This data set lists the lattice parameter c, minimum direct gap, lattice parameter b and mean nearest-neighbour distance of 10 crystals of space group Pnma that contain selenium. All values were calculated with PBE+D3(BJ) in VASP 6.6.1.

| crystal | c (Å) | minimum direct gap (eV) | b (Å) | mean nearest-neighbour distance (Å) |
|---|---|---|---|---|
| SbAsSe3 | 10.66 | 0.46 | 3.845 | 2.5739 |
| As2Se3 | 10.74 | 0.73 | 3.730 | 2.4809 |
| CuSbSe2 | 14.71 | 0.74 | 3.974 | 2.4507 |
| Sb2Se3 | 11.31 | 0.81 | 3.990 | 2.6916 |
| In2Se3 | 10.37 | 0.85 | 3.946 | 2.6113 |
| GaSbSe3 | 10.08 | 1.03 | 3.953 | 2.4701 |
| SbSeI | 10.39 | 1.36 | 4.109 | 2.8188 |
| BiSeI | 10.51 | 1.48 | 4.209 | 2.9177 |
| BiSeBr | 10.38 | 1.61 | 4.108 | 2.8628 |
| BiSeCl | 11.66 | 1.73 | 4.007 | 2.8381 |

On the whole, minimum direct gap and lattice parameter b rise together: where the minimum direct gap is larger, the lattice parameter b tends to be larger as well. In2Se3 and CuSbSe2 go against this tendency. The minimum direct gap of In2Se3 is larger (0.85 eV compared with 0.74 eV), but its lattice parameter b, at 3.946 Å, is smaller than the 3.974 Å of CuSbSe2. Across the set, minimum direct gap ranges from 0.46 eV for SbAsSe3 to 1.73 eV for BiSeCl. Averaged over the 3 entries that contain bismuth, the minimum direct gap is 1.61 eV, compared with 0.85 eV for the rest.